The band gap and effective electron mass of 11 crystals that contain yttrium appear in the table that follows. They come from calculations with PBE, carried out in SIESTA 5.4.2. Band gaps obtained with PBE tend to be smaller than the measured gaps.

```
crystal,band gap (eV),electron mass (mₑ)
YIn2N3 (P-3m1),0.6,0.10
YAlN2 (P3m1),1.7,0.33
YScO3 (R32),4.3,2.01
YInN2 (P4/nmm),0.7,0.28
Y3Sc3InN7 (R3m),0.4,0.32
Na2YTe2F (Cmmm),0.9,0.33
KYHf2O6 (Fm-3m),2.5,0.53
K2YTe2F (Cmmm),0.9,0.34
YGaBN3 (P3m1),1.3,0.23
YNbO4 (Cmmm),2.1,0.87
LuYSi2O7 (C2),4.7,0.48
```

Looking down the band gap column, the values run from 0.4 eV for Y3Sc3InN7 up to 4.7 eV for LuYSi2O7. The band gap and the effective electron mass broadly rise together: the crystals with a larger band gap are, for the most part, those with a larger effective electron mass. Compare YGaBN3 with Y3Sc3InN7: YGaBN3 has the larger band gap, 1.3 eV as against 0.4 eV, and yet its effective electron mass (0.23 mₑ) is smaller than that of Y3Sc3InN7 (0.32 mₑ). Comparing LuYSi2O7 with YNbO4 gives another exception. Although LuYSi2O7 has the larger band gap, at 4.7 eV against 2.1 eV, its effective electron mass of 0.48 mₑ is smaller than the 0.87 mₑ found for YNbO4. The 4 crystals that contain oxygen have a mean band gap of 3.4 eV, while the others average 0.9 eV.